**Calculated minimum optical phonon frequency, maximum zone-centre phonon frequency without LO shift and mean nearest-neighbour distance of crystals that contain silver**

The table lists the minimum optical phonon frequency, maximum zone-centre phonon frequency without LO shift and mean nearest-neighbour distance of 7 crystals that contain silver, as calculated with PBEsol in GPAW 26.7.0.

| crystal | structure | min. optical phonon at Γ (cm⁻¹) | max. phonon at Γ, no LO shift (cm⁻¹) | mean nearest-neighbour distance (Å) |
|---|---|---|---|---|
| TiAlCuAg | P4mm | 119 | 310 | 2.64 |
| RbAgCl2 | P-3m1 | 55 | 184 | 2.88 |
| Ag2PbS2 | P-3m1 | 49 | 249 | 2.67 |
| Al2CuAg | P-6m2 | 73 | 291 | 2.62 |
| Ag5Au4 | I4/mmm | 76 | 158 | 2.87 |
| InAgAu | half-Heusler | 111 | 143 | 2.76 |
| Ca3Ag3AsP2 | P-62m | 83 | 272 | 2.74 |

The mean nearest-neighbour distance ranges from 2.62 Å for Al2CuAg to 2.88 Å for RbAgCl2. As a general tendency, the mean nearest-neighbour distance is smaller where the maximum zone-centre phonon frequency without LO shift is higher. One exception concerns RbAgCl2 and InAgAu. The maximum zone-centre phonon frequency without LO shift is higher for RbAgCl2 (184 cm⁻¹) than for InAgAu (143 cm⁻¹), while the mean nearest-neighbour distance of RbAgCl2, at 2.88 Å, is larger than that of InAgAu, at 2.76 Å.